The following table gives calculated values of density of states near the Fermi level, mean nearest-neighbour distance and formation energy for 13 crystals of space group P4/mmm. All values were obtained with PBE in VASP.

```
crystal	DOS within 0.2 eV of the Fermi level (states/eV per atom)	mean nearest-neighbour distance (Å)	formation energy (eV/atom)
Ba2NbRuO6	0.26	2.18	-2.3807
Sc2CN	0.44	2.30	-1.0286
Sr2NbBiS6	0.15	2.69	-0.9527
ScAgSe2	0.34	2.76	-0.9401
LaYNi2S6	0.55	2.42	-0.9296
TiNbAl2Pt4	0.85	2.74	-0.7963
SrPd2As2	0.41	2.74	-0.7467
Zn2SnPCl3	0.17	2.66	-0.5500
Ni2SiGe	0.55	2.48	-0.2097
HgSnTeSe	0.40	3.00	-0.2019
MgGa6Pd	0.31	2.64	-0.1938
Zn2AlCu3	0.24	2.57	-0.1350
Ta2Cu	0.63	2.60	0.6727
```

No clear relation between the mean nearest-neighbour distance and the formation energy is evident in this table. Separating out the 3 crystals that contain niobium gives a mean formation energy of -1.3766 eV/atom for this group and -0.4263 eV/atom for the others. Of the crystals listed, Ta2Cu has the highest formation energy, at 0.6727 eV/atom, and Ba2NbRuO6 the lowest formation energy, at -2.3807 eV/atom.